Results for boron interstitials: maximum atomic spin moment and defect formation energy

The table lists maximum atomic spin moment and defect formation energy for 13 boron interstitials, calculated with PBEsol in VASP.

```
crystal  crystal structure                                                                     defect  max. spin moment of an atom (μB)  defect formation energy (eV)
EuB6                 Pm-3m                                           B interstitial, cell of 29 atoms                               6.5                         4.318
MnS                   R-3m                                           B interstitial, cell of 29 atoms                               4.0                         2.155
FeNi                P4/mmm                                           B interstitial, cell of 33 atoms                               2.6                         0.560
Cr2S3                  R-3                                           B interstitial, cell of 31 atoms                               2.5                         2.049
MnB2                P6/mmm                                           B interstitial, cell of 25 atoms                               2.1                         3.967
VO2               P4_2/mnm                                           B interstitial, cell of 25 atoms                               1.4                        -1.850
Ni8CO               P4/mmm                                           B interstitial, cell of 41 atoms                               0.6                        -0.466
Ti2AlCu             P4/mmm                                           B interstitial, cell of 33 atoms                               0.3                         0.284
BN                  Cmc2_1  B interstitial, +1% biaxial strain in the (11-20) plane, cell of 33 atoms                               0.3                        13.751
Co3W              P6_3/mmc                                           B interstitial, cell of 25 atoms                               0.2                         0.872
LaBN2                  P-1                                           B interstitial, cell of 25 atoms                               0.2                         3.457
GaBSb2               P-4m2                                           B interstitial, cell of 33 atoms                               0.1                         2.167
CaIrO3                Cmcm                                           B interstitial, cell of 31 atoms                               0.0                        -0.805
```

The maximum atomic spin moment ranges from 0.0 μB for the B interstitial in CaIrO3 to 6.5 μB for the B interstitial in EuB6. Knowing the maximum atomic spin moment of a crystal in this set says little about its defect formation energy.

Only neutral defects are considered, and their energies are defined for exchange of atoms with the pure elements.